Below are 7 crystals that contain titanium with their minimum optical phonon frequency and maximum zone-centre phonon frequency without LO shift, calculated with PET-OMat-S using UPET.

| crystal | min. optical phonon at Γ (cm⁻¹) | max. phonon at Γ, no LO shift (cm⁻¹) |
|---|---|---|
| La2TiAlSe6 (Fm-3m) | -104.9 | 317.37 |
| HfTiSe4 (P-4m2) | -71.7 | 237.18 |
| Ti2InS3 (P-3m1) | -25.1 | 358.88 |
| CaTi2PbO6 (Pmm2) | 75.9 | 765.30 |
| TiPtSi2 (Pmc2_1) | 77.7 | 389.86 |
| TiGe3C4 (P3m1) | 97.7 | 729.04 |
| ZrHf3Ti2N6 (C2/m) | 105.1 | 554.66 |

Crystals with a higher minimum optical phonon frequency tend to have a higher maximum zone-centre phonon frequency without LO shift as well. ZrHf3Ti2N6 and CaTi2PbO6 run the other way. The minimum optical phonon frequency of ZrHf3Ti2N6, at 105.1 cm⁻¹, is higher than the 75.9 cm⁻¹ of CaTi2PbO6, yet the maximum zone-centre phonon frequency without LO shift of ZrHf3Ti2N6 is lower, at 554.66 cm⁻¹ against 765.30 cm⁻¹. The range of minimum optical phonon frequency runs from -104.9 cm⁻¹ for La2TiAlSe6 up to 105.1 cm⁻¹ for ZrHf3Ti2N6. If a frequency below is negative, it is imaginary. In that case the structure is not stable in the form shown.